This section reports calculated values of the Young's modulus, Poisson's ratio and volume per atom for 9 crystals that contain tin. All calculations were carried out in LAMMPS at the rigid-ion Morse level.

| crystal | structure | Young's modulus (GPa) | Poisson's ratio | volume per atom (Å³) |
|---|---|---|---|---|
| GeSn3O8 | R-3 | 326 | 0.277 | 10.53 |
| Ti2Sn3O10 | Cmmm | 311 | 0.264 | 11.35 |
| SnO2 | rutile | 296 | 0.269 | 11.97 |
| SnO2 | fluorite | 261 | 0.313 | 10.87 |
| Ba3SrSn4O12 | Im-3m | 229 | 0.252 | 13.90 |
| ZrGe2SnO8 | C222 | 216 | 0.327 | 12.00 |
| SiSn3O8 | C2 | 164 | 0.325 | 12.36 |
| BaSnO3 | R-3 | 115 | 0.309 | 16.20 |
| SnSiO4 | P6_3mc | 65 | 0.388 | 22.53 |

- Crystals with a larger volume per atom tend to have a lower Young's modulus, although the relation is not strict.
- A counterexample is provided by Ti2Sn3O10 and SnO2 (fluorite). The former has the larger volume per atom, 11.35 Å³ as opposed to 10.87 Å³, but the higher Young's modulus, 311 GPa as opposed to 261 GPa.
- The crystals SnSiO4 and GeSn3O8 mark the two ends of the range in volume per atom, with 22.53 Å³ and 10.53 Å³, respectively.